The table lists the substitution energy, density of states near the Fermi level and change in volume per atom of 16 gallium-doped crystals that contain carbon, calculated with PBEsol in GPAW.

| crystal | crystal structure | defect | substitution energy (eV) | DOS within 0.4 eV of the Fermi level (states/eV per atom) | change in volume (%) |
|---|---|---|---|---|---|
| Ge5C | I-4m2 | Ga-doped, cell of 30 atoms | -3.05 | 0.1 | 3.63 |
| Si3Ge4C | R3m | Ga-doped, cell of 32 atoms | -0.79 | 0.1 | 0.36 |
| Si3Ge2SnC2 | R3m | Ga-doped, cell of 32 atoms | -0.78 | 0.1 | -1.84 |
| Ge4SnC | P3m1 | Ga-doped, cell of 24 atoms | -0.64 | 0.2 | -2.59 |
| Si2GeC | Pmn2_1 | Ga-doped, cell of 32 atoms | -0.45 | 0.2 | -2.11 |
| Si4GeC3 | Pmm2 | Ga-doped, cell of 32 atoms | -0.37 | 0.1 | 0.83 |
| CdSiTeC | P3m1 | Ga-doped, cell of 36 atoms | -0.34 | 0.3 | 0.20 |
| Si3GeC2 | Pmm2 | Ga-doped, cell of 24 atoms | -0.30 | 0.1 | 1.16 |
| Si2Ge3C | Cm | Ga-doped, cell of 36 atoms | -0.19 | 0.1 | -0.36 |
| Si9GeC2 | Pm | Ga-doped, cell of 24 atoms | -0.15 | 0.1 | 0.86 |
| V2AlC | P6_3/mmc | Ga-doped, cell of 32 atoms | -0.06 | 0.5 | -0.07 |
| Si4Ge2SnC3 | R3m | Ga-doped, cell of 30 atoms | 0.23 | 0.2 | 0.00 |
| SiGe2C | P-4m2 | Ga-doped, cell of 32 atoms | 0.43 | 0.2 | 0.19 |
| SnGeSiC | R3m | Ga-doped, cell of 28 atoms | 0.58 | 0.1 | 0.38 |
| NbSiC2 | P6_3mc | Ga-doped, cell of 32 atoms | 0.91 | 0.4 | 1.23 |
| MoSi4C5 | P3m1 | Ga-doped, cell of 40 atoms | 1.40 | 0.2 | 1.07 |

At 3.63 %, the change in volume per atom of Ga-doped Ge5C is the largest in the table. The smallest is that of Ga-doped Ge4SnC, at -2.59 %. Here the change in volume per atom shows no consistent relation to the substitution energy. Of the crystals, 4 contain tin. Their mean change in volume per atom is -1.01 %, compared with 0.58 % for the remainder. The energies listed are for neutral defects. The pure elements serve as the source and sink of exchanged atoms.